The following table gives the calculated net spin moments per atom of 14 crystals that contain platinum. The calculations were carried out with optB86b-vdW in VASP. All calculations were performed on structures that had been relaxed with PBE beforehand. The mean atomic mass is included for comparison. It is obtained from the formula rather than from the calculations.

```
crystal,net moment per atom (μB),mean atomic mass (u)
Al2CoPt (P4/mmm),0.2,77
FeNi2Pt (Pmm2),1.2,92
Mn2PdPt (Pmmm),0.0,103
FeNiPdPt (Pmmm),1.2,104
FeNi2Pt (C2/m),1.1,92
CoPt (R-3m),0.0,127
MnFe2Co2NiPdPt (R3m),1.7,81
Fe3Co4Pt5 (Pmmm),1.4,115
PtIrO4 (Cmmm),0.0,75
CoNi2Pt (C2/m),0.8,93
Pt2RhIrO8 (Immm),0.0,68
Co4PtGe (P-6m2),0.9,84
MnNi2Pt (C2/m),1.3,92
Co2Pt3Rh (P4/mmm),0.8,134
```

No clear relation between the net spin moment per atom and the mean atomic mass can be discerned in this table. Averaged over the 5 crystals that contain iron, the net spin moment per atom amounts to 1.3 μB. For the rest of the table the corresponding mean is 0.4 μB.